The table lists maximum zone-centre phonon frequency without LO shift and elastic constant C44 for 8 crystals that contain iridium, calculated with HSE06 in the unnamed code.

```
crystal            max. phonon at Γ, no LO shift (cm⁻¹)  C44 (GPa)
NbRhIr2 (P4/mmm)                                  220.2        260
AlIrO4 (I4_1md)                                   799.4        143
Ta3Ir (Pm-3n)                                     286.1        114
Al2CuIr (Heusler)                                 317.5        112
Ta6RhIr (Pm-3)                                    283.7        105
InIrO4 (I4_1md)                                   780.6         83
Cu2Ir (CdI2 type)                                 237.3         62
PdIrO2 (R-3m)                                     699.2         45
```

The data show no clear dependence of elastic constant C44 on maximum zone-centre phonon frequency without LO shift. The elastic constant C44 of NbRhIr2, 260 GPa, is the highest in the table. That of PdIrO2, 45 GPa, is the lowest.